We calculated the band gap and effective electron mass of 10 crystals of space group Cm with LDA in CP2K and list the results below. Geometries come from a separate, earlier relaxation with PBEsol. The mean atomic mass is not a calculated result but follows directly from the chemical formula.

| crystal | band gap (eV) | mean atomic mass (u) | electron mass (mₑ) |
|---|---|---|---|
| Ga3InAsP3 | 0.765 | 61.48 | 0.1 |
| MnCd2Te3 | 1.125 | 110.43 | 0.1 |
| ZnHgPb2S4 | 0.555 | 101.08 | 0.2 |
| Al2Ga3InN6 | 1.792 | 38.50 | 0.2 |
| AlIn3O6 | 1.445 | 46.74 | 0.2 |
| Al3In2BN6 | 1.664 | 33.79 | 0.3 |
| Sn4Se3S5 | 0.363 | 72.67 | 0.3 |
| Al2GaB2N5 | 2.969 | 21.53 | 0.4 |
| Cs4P2S5 | 1.929 | 68.54 | 1.0 |
| LaAs3O8 | 1.704 | 40.97 | 1.3 |

The band gap ranges from 0.363 eV for Sn4Se3S5 to 2.969 eV for Al2GaB2N5. Crystals with a higher mean atomic mass tend to have a smaller band gap. Compared with Al3In2BN6, Cs4P2S5 has a higher mean atomic mass (68.54 u against 33.79 u) but a larger band gap (1.929 eV against 1.664 eV), contrary to the trend. The 3 crystals that contain nitrogen have a mean band gap of 2.142 eV, the others one of 1.127 eV.

Calculations of this kind do not show whether all of these crystals can be made, and some of them exist only on paper.